# Band gaps of crystals of four elements

For 11 crystals of four elements I ran HSE06 calculations in VASP to get the band gaps. The values are in the table. I used structures relaxed beforehand with r2SCAN. The mean atomic mass is fixed by the formula, so it is not part of the calculated results.

```
crystal,structure,mean atomic mass (u),band gap (eV)
KSn4P3O12,R3c,39.94,4.8
ZrHfTi2O8,Pmmm,41.12,3.3
KAs4BrO6,P6/mmm,42.89,4.2
CaTi2PbO6,Amm2,43.90,3.6
YSc2In2N5,Cmcm,47.85,1.7
Sr2TiPbO6,Amm2,52.63,2.1
YGaIn4N6,Cm,58.50,1.7
Ba3CaRu2S9,P-3m1,62.85,0.0
LuScIn2N4,P2/m,63.20,2.8
Zn2CdSeS2,Cmc2_1,64.38,2.6
Al2GaAg3Se6,C2,76.76,1.5
```

I see a tendency for the mean atomic mass to be lower where the band gap is larger. One exception is LuScIn2N4: its band gap is larger than that of YSc2In2N5 (2.8 eV against 1.7 eV), yet its mean atomic mass is higher (63.20 u against 47.85 u). Averaged over the 5 crystals that contain oxygen, the band gap is 3.6 eV. For the rest it is 1.7 eV. The band gap of KSn4P3O12, 4.8 eV, is the largest band gap here, while that of Ba3CaRu2S9, 0.0 eV, is the smallest band gap.